Calculations with PBEsol in the unnamed plane-wave code yield the maximum gap near the Fermi level and change in volume per atom for 17 gallium-doped crystals. These values make up the table.

| crystal | crystal structure | defect | max. gap near the Fermi level (eV) | change in volume (%) |
|---|---|---|---|---|
| K4ZnP2 | R-3m | Ga-doped, +3% biaxial strain in the (0001) plane, cell of 28 atoms | 0.7 | 0.045 |
| Ba2In2O5 | Ima2 | Ga-doped, cell of 36 atoms | 1.1 | -1.921 |
| MgZn5Te3S3 | Pm | Ga-doped, cell of 24 atoms | 0.7 | 1.614 |
| CdTe | wurtzite | Ga-doped, cell of 36 atoms | 0.5 | -0.012 |
| CaZnC2O6 | R-3 | Ga-doped, cell of 40 atoms | 3.6 | 2.073 |
| SiC | wurtzite | Ga-doped, −0.75% biaxial strain in the (0001) plane, cell of 36 atoms | 1.9 | 0.702 |
| Zn3AlInO6 | R3m | Ga-doped, cell of 44 atoms | 1.3 | 0.602 |
| CdSiP2 | I-42d | Ga-doped, cell of 32 atoms | 1.2 | 0.781 |
| Si3GeO8 | P2/m | Ga-doped, cell of 48 atoms | 3.7 | 1.729 |
| BaIn2O4 | P2_1/m | Ga-doped, cell of 28 atoms | 2.2 | -1.927 |
| AlN | wurtzite | Ga-doped, +2.4% biaxial strain in the (0001) plane, cell of 72 atoms | 3.5 | 0.205 |
| HfTiO4 | F-43m | Ga-doped, cell of 24 atoms | 4.2 | -2.490 |
| MgPbTeSe | R3m | Ga-doped, cell of 28 atoms | 0.3 | -1.786 |
| ZrSiC2 | R3m | Ga-doped, cell of 28 atoms | 1.1 | 1.190 |
| ZrTi2Pb3O9 | P4mm | Ga-doped, cell of 30 atoms | 0.2 | 0.644 |
| Al6Ge5 | R-3c | Ga-doped, cell of 66 atoms | 0.2 | -0.039 |
| Zn5HgTe5Se | P3m1 | Ga-doped, cell of 36 atoms | 0.4 | 0.973 |

Among these crystals, Ga-doped CaZnC2O6 reaches the largest change in volume per atom. The crystal with the smallest change in volume per atom is Ga-doped HfTiO4. Within this set, knowing the change in volume per atom of a crystal says little about its maximum gap near the Fermi level. The 3 crystals that contain indium have a mean change in volume per atom of -1.082 %. The others average 0.402 %.